CP2K 2026.2 was used with PBE to calculate the mean nearest-neighbour distance and density of the 11 crystals that contain cadmium tabulated below.

<table>
<tr><th>crystal</th><th>structure</th><th>mean nearest-neighbour distance (Å)</th><th>density (g/cm³)</th></tr>
<tr><td>CdHgSeS</td><td>P222</td><td>2.623</td><td>6.2</td></tr>
<tr><td>Al4Cd</td><td>R-3m</td><td>2.857</td><td>4.1</td></tr>
<tr><td>CdPb3Se4</td><td>R-3m</td><td>3.032</td><td>7.6</td></tr>
<tr><td>CdHgS2</td><td>Pmn2_1</td><td>2.589</td><td>5.8</td></tr>
<tr><td>In2Cd3O6</td><td>R3m</td><td>2.202</td><td>6.3</td></tr>
<tr><td>Cd8Te3Se3S2</td><td>Pmm2</td><td>2.732</td><td>6.0</td></tr>
<tr><td>ZnCd2HgSe4</td><td>P3m1</td><td>2.617</td><td>5.9</td></tr>
<tr><td>MgCdW2O6</td><td>R3</td><td>2.051</td><td>8.4</td></tr>
<tr><td>Li2CdSi2Sn</td><td>R3m</td><td>2.642</td><td>4.0</td></tr>
<tr><td>Cd2SeS</td><td>P-4m2</td><td>2.608</td><td>5.0</td></tr>
<tr><td>MgCd4O5</td><td>R3m</td><td>2.166</td><td>5.7</td></tr>
</table>

Within this table, density and mean nearest-neighbour distance show no clear relationship. The mean density is 6.8 g/cm³ for the 3 crystals that contain oxygen and 5.6 g/cm³ for those that do not.